Each row of the table belongs to one of 10 point defects in crystals that contain aluminium and gives change in volume per atom and distance to the site's neighbours, calculated with r2SCAN in the unnamed code.

```
crystal,crystal structure,defect,change in volume (%),mean distance to neighbours (Å)
AlP,zinc blende,"Se-doped, cell of 54 atoms",0.671,2.55
Ti3Al,P6_3/mmc,"Sc-doped, cell of 24 atoms",1.514,2.92
Al2Ru,I4/mmm,"Cd-doped, cell of 48 atoms",0.969,2.84
GaAlAs2,P3m1,"Pb-doped, cell of 48 atoms",1.815,2.71
Al2Pd,antifluorite,25% Pt,-0.120,2.55
Al2Cu,I4/mcm,6.25% Cd,2.041,2.67
LaAlO3,R-3c,"Er-doped, cell of 40 atoms",-0.873,2.64
AlAs,zinc blende,"P-doped, cell of 54 atoms",0.325,2.52
AlRu,CsCl type,"Pd-doped, cell of 32 atoms",0.237,2.63
AlB2,P6/mmm,"Ga-doped, cell of 72 atoms",2.520,1.96
```

No clear link between the change in volume per atom and the distance to the site's neighbours can be seen here. The change in volume per atom is largest for Ga-doped AlB2 (2.520 %) and smallest for Er-doped LaAlO3 (-0.873 %).